### Table of density of states near the Fermi level and substitution energy for mercury-doped crystals

GPAW calculations at the PBEsol level provide the density of states near the Fermi level and substitution energy listed here for 6 mercury-doped crystals.

| crystal | crystal structure | defect | DOS within 0.4 eV of the Fermi level (states/eV per atom) | substitution energy (eV) |
|---|---|---|---|---|
| Mg2Al5 | I4/mmm | Hg-doped, cell of 35 atoms | 0.377 | -0.03 |
| SrAg4BiSb | R3m | Hg-doped, cell of 28 atoms | 0.219 | 0.44 |
| TiNbAlC | P-6m2 | Hg-doped, cell of 32 atoms | 0.348 | 0.36 |
| Cu3AsSe4 | I-42m | Hg-doped, cell of 32 atoms | 0.395 | 0.33 |
| BeAuSb | P6_3mc | Hg-doped, cell of 24 atoms | 0.219 | 1.04 |
| Al3Ga | Cmmm | Hg-doped, cell of 32 atoms | 0.394 | 0.36 |

Substitution energy ranges from -0.03 eV for Hg-doped Mg2Al5 to 1.04 eV for Hg-doped BeAuSb. Density of states near the Fermi level and substitution energy tend to move in opposite directions here: a higher substitution energy mostly comes with a lower density of states near the Fermi level. Not every pair follows this. For Hg-doped Cu3AsSe4, the substitution energy is higher than for Hg-doped Mg2Al5 (0.33 eV against -0.03 eV), but the density of states near the Fermi level is higher (0.395 states/eV per atom against 0.377 states/eV per atom). All defects are taken as neutral, with energies referred to atoms exchanged with the pure elements.